I calculated the energy above the bulk and mean nearest-neighbour distance of 10 sheets that contain tellurium with PET-MAD-S 1.6+D3(BJ) in UPET, and the results are in the table below.

| crystal | form | energy above the bulk (J/m²) | mean nearest-neighbour distance (Å) |
|---|---|---|---|
| GaTeCl | single layer | 0.23 | 2.3253 |
| GeBiTe3 | 3 layers | 0.31 | 2.6717 |
| Bi3SbTe6 | single layer | 0.33 | 3.0454 |
| Bi3SbTe3S3 | 2 layers | 0.33 | 2.8763 |
| Bi4Sb2Te9 | single layer | 0.33 | 3.0513 |
| BiSb3Te6 | single layer | 0.35 | 3.0055 |
| In2Sb2Te3Se3 | single layer | 0.37 | 2.8038 |
| Sb2TeSe2 | 2 layers | 0.38 | 2.9021 |
| MoTeS | single layer | 0.41 | 2.5014 |
| ScSbTe2Se | 2 layers | 0.47 | 2.8416 |

The energy above the bulk does not follow the mean nearest-neighbour distance in any obvious pattern here. Of all the crystals here, ScSbTe2Se has the highest energy above the bulk (0.47 J/m²), while GaTeCl has the lowest (0.23 J/m²).